The following table holds 18 crystals that contain boron together with their mean nearest-neighbour distance and formation energy, all calculated by me with PET-OMAD-S in UPET.

```
crystal	mean nearest-neighbour distance (Å)	formation energy (eV/atom)
GaAu2Si2B (P-6m2)	2.431	0.601
Ga2BSbAs2 (P3m1)	2.292	-0.048
In2BAs3 (Imm2)	2.277	0.023
LiAgSi2B2 (P-3m1)	2.235	0.145
V5PbB2 (I4/mcm)	2.209	-0.274
Mg2HfB6 (R-3m)	2.010	-0.397
Y3In2BN6 (P4mm)	2.001	-0.615
GaB5P6 (Cm)	1.985	-0.307
KAg2BN2 (I4/mmm)	1.956	0.055
Sc3B2N5 (C2/m)	1.854	-0.863
Sc2BC2 (I4/mmm)	1.774	-0.626
Al2InBN4 (Cm)	1.764	-0.769
ScAl2BN4 (Pm)	1.752	-1.220
Nb3B3N8 (P-6)	1.682	-0.622
AlB2SbN2 (Cm)	1.673	-0.468
Al2B3AsN4 (Cm)	1.667	-0.690
LiB2C4 (Amm2)	1.603	-0.038
ScB2N3 (C2/m)	1.576	-1.246
```

The mean nearest-neighbour distance is largest for GaAu2Si2B, with 2.431 Å, and smallest for ScB2N3, with 1.576 Å. Crystals with a higher formation energy mostly have a larger mean nearest-neighbour distance as well. The tendency does not hold for LiB2C4 and Sc3B2N5: although the formation energy of LiB2C4 (−0.038 eV/atom) is higher than that of Sc3B2N5 (−0.863 eV/atom), the mean nearest-neighbour distance of LiB2C4 (1.603 Å) is smaller than that of Sc3B2N5 (1.854 Å).